Computed substitution energy, distance to the site's neighbours and change in volume per atom for germanium-doped crystals

The substitution energy, distance to the site's neighbours and change in volume per atom of 11 germanium-doped crystals are given below. Each value is a calculated result. The calculations used r2SCAN in the unnamed plane-wave code.

\begin{tabular}{lrrrrr}
\hline
crystal & crystal structure & defect & substitution energy (eV) & mean distance to neighbours (Å) & change in volume (\%) \\
\hline
Sc2InN3 & Immm & Ge-doped, cell of 30 atoms & 6.223 & 2.5302 & 5.8 \\
YSc2N3 & Cmcm & Ge-doped, cell of 24 atoms & 6.062 & 2.5366 & 5.7 \\
Sc4Al2GaInN8 & P2/m & Ge-doped, cell of 32 atoms & 3.691 & 2.1695 & 1.4 \\
BeS & zinc blende & Ge-doped, cell of 54 atoms & 5.951 & 2.2708 & 1.0 \\
Ga3InP4 & Amm2 & Ge-doped, cell of 32 atoms & 1.547 & 2.4589 & 0.7 \\
Ga3AlAs4 & P-42m & Ge-doped, −1.2\% biaxial strain in the (001) plane, cell of 32 atoms & 1.817 & 2.5065 & 0.7 \\
MgSe & wurtzite & Ge-doped, cell of 48 atoms & 5.242 & 2.6889 & 0.7 \\
B2PN & P3m1 & Ge-doped, cell of 36 atoms & 2.475 & 1.9616 & 0.5 \\
OsAs2 & Pnnm & Ge-doped, cell of 24 atoms & 1.043 & 2.5105 & 0.3 \\
TiAl & P4/mmm & Ge-doped, cell of 32 atoms & -0.298 & 2.8205 & -0.4 \\
CdTe & wurtzite & Ge-doped, cell of 36 atoms & 3.338 & 2.6461 & -1.2 \\
\hline
\end{tabular}

The substitution energy mostly grows with the change in volume per atom. A few crystals may break this pattern. An exception: Ge-doped Ga3InP4 has a change in volume per atom of 0.7 %, above the -1.2 % of Ge-doped CdTe. Its substitution energy, 1.547 eV, is lower than the 3.338 eV of Ge-doped CdTe. Consider the 3 crystals that contain scandium. On average their substitution energy is 5.325 eV. The other crystals average 2.639 eV. Of all crystals here, Ge-doped Sc2InN3 has the highest substitution energy. Its value is 6.223 eV. The lowest substitution energy is that of Ge-doped TiAl, at -0.298 eV.